**Computed gap between filled and empty levels and maximum shift of a host atom of selected point defects in crystals that contain lead**

The table below gives the gap between filled and empty levels and maximum shift of a host atom of 12 point defects in crystals that contain lead. All values were calculated with PBEsol in VASP.

```
crystal      crystal structure                                                                 defect  gap between filled and empty levels (eV)  max. shift of a host atom (Å)
PbTe                 rock salt                                           Pb vacancy, cell of 31 atoms                                     0.000                          0.031
SiPbO3        cubic perovskite                                    Si-on-Pb antisite, cell of 40 atoms                                     1.592                          0.048
Pb2SeS                    R-3m  S vacancy, +1.5% biaxial strain in the (0001) plane, cell of 27 atoms                                     0.308                          0.072
Sn2Pb3Se2S3                R3m                      Sn-on-Se antisite (site 1 of 2), cell of 30 atoms                                     0.000                          0.095
CaTi2PbO6                 P4mm                                    Pb-on-Ca antisite, cell of 40 atoms                                     1.914                          0.145
PbGeO3        cubic perovskite                                    Pb-on-Ge antisite, cell of 40 atoms                                     0.241                          0.278
BaTi2PbO6                 Pmm2                                       H interstitial, cell of 31 atoms                                     0.000                          0.310
Au2Pb                 I4_1/amd  Pb vacancy, −0.8% biaxial strain in the (001) plane, cell of 23 atoms                                     0.000                          0.380
TiPbBi2O6                   R3                             Bi vacancy (site 2 of 2), cell of 29 atoms                                     0.000                          0.461
MgPbO2                  P4/nmm                                    Pb-on-Mg antisite, cell of 32 atoms                                     1.829                          0.471
BaPbO3                    Imma                                       H interstitial, cell of 31 atoms                                     0.000                          0.655
GePb2S4                 P2_1/c                                           Ge vacancy, cell of 27 atoms                                     1.410                          1.619
```

No crystal in the table exceeds the maximum shift of a host atom of the Ge vacancy in GePb2S4, which is 1.619 Å, and none falls below that of the Pb vacancy in PbTe, which is 0.031 Å. For this set of crystals, the maximum shift of a host atom and the gap between filled and empty levels appear to vary independently of each other.